**Calculated band gap and density of crystals that contain potassium**

For each of 12 crystals that contain potassium, the table gives the band gap and density, computed with PBEsol using the GPAW code.

| crystal | band gap (eV) | density (g/cm³) |
|---|---|---|
| K3P (Fm-3m) | 0.94 | 2.04 |
| RbKAl2H8 (Cmmm) | 2.13 | 2.18 |
| K4NaCuSb2 (R-3m) | 0.49 | 2.99 |
| RbK2BiBr6 (Fm-3m) | 3.33 | 3.29 |
| KAsF6 (R-3) | 5.07 | 3.30 |
| K3SiBr7 (P4/mbm) | 1.77 | 3.34 |
| K2MgNiF6 (P4/mmm) | 0.84 | 3.58 |
| KAs4ClO6 (P6/mmm) | 3.31 | 3.65 |
| KInBr2 (P-3m1) | 2.44 | 3.74 |
| KAs4BrO6 (P6/mmm) | 2.98 | 3.95 |
| KLaZrBiO6 (F-43m) | 0.00 | 6.40 |
| KLaHfSnO6 (F-43m) | 3.02 | 7.03 |

Plotting the density against the band gap for these crystals would give a scatter with no clear trend.